Table of calculated surface energy and density of states near the Fermi level for films with (001) faces that contain silicon

Calculations with the unnamed code at the r2SCAN level yielded the surface energy and density of states near the Fermi level reported below for 8 films with (001) faces that contain silicon.

```json
[
  {"crystal": "Mg2ZnSi2(001)", "crystal structure": "P2/c", "film": "10.0 Å", "surface energy (J/m²)": 0.76, "DOS within 0.2 eV of the Fermi level (states/eV per atom)": 0.07},
  {"crystal": "ZrSi(001)", "crystal structure": "Pnma", "film": "10.6 Å", "surface energy (J/m²)": 2.39, "DOS within 0.2 eV of the Fermi level (states/eV per atom)": 0.63},
  {"crystal": "NiPdSiGe(001)", "crystal structure": "P2_1", "film": "11.1 Å", "surface energy (J/m²)": 0.99, "DOS within 0.2 eV of the Fermi level (states/eV per atom)": 0.44},
  {"crystal": "PtSi(001)", "crystal structure": "Pnma", "film": "9.0 Å", "surface energy (J/m²)": 1.62, "DOS within 0.2 eV of the Fermi level (states/eV per atom)": 0.38},
  {"crystal": "TiSi2(001)", "crystal structure": "Fddd", "film": "12.7 Å", "surface energy (J/m²)": 2.02, "DOS within 0.2 eV of the Fermi level (states/eV per atom)": 0.53},
  {"crystal": "CoNiSiGe(001)", "crystal structure": "P2_1/m", "film": "11.7 Å", "surface energy (J/m²)": 1.79, "DOS within 0.2 eV of the Fermi level (states/eV per atom)": 0.45},
  {"crystal": "CoNiSi2(001)", "crystal structure": "P2_1", "film": "13.4 Å", "surface energy (J/m²)": 1.36, "DOS within 0.2 eV of the Fermi level (states/eV per atom)": 0.45},
  {"crystal": "NiSi(001)", "crystal structure": "P2_13", "film": "8.9 Å", "surface energy (J/m²)": 0.90, "DOS within 0.2 eV of the Fermi level (states/eV per atom)": 0.28}
]
```

The surface energy and the density of states near the Fermi level tend to increase together, so that crystals whose surface energy is higher mostly show a higher density of states near the Fermi level. For PtSi(001) and NiPdSiGe(001) the tendency does not hold. With 1.62 J/m², the surface energy of PtSi(001) is higher than the 0.99 J/m² of NiPdSiGe(001), yet its density of states near the Fermi level, 0.38 states/eV per atom, is lower than 0.44 states/eV per atom. The surface energy is highest for ZrSi(001) (2.39 J/m²) and lowest for Mg2ZnSi2(001) (0.76 J/m²).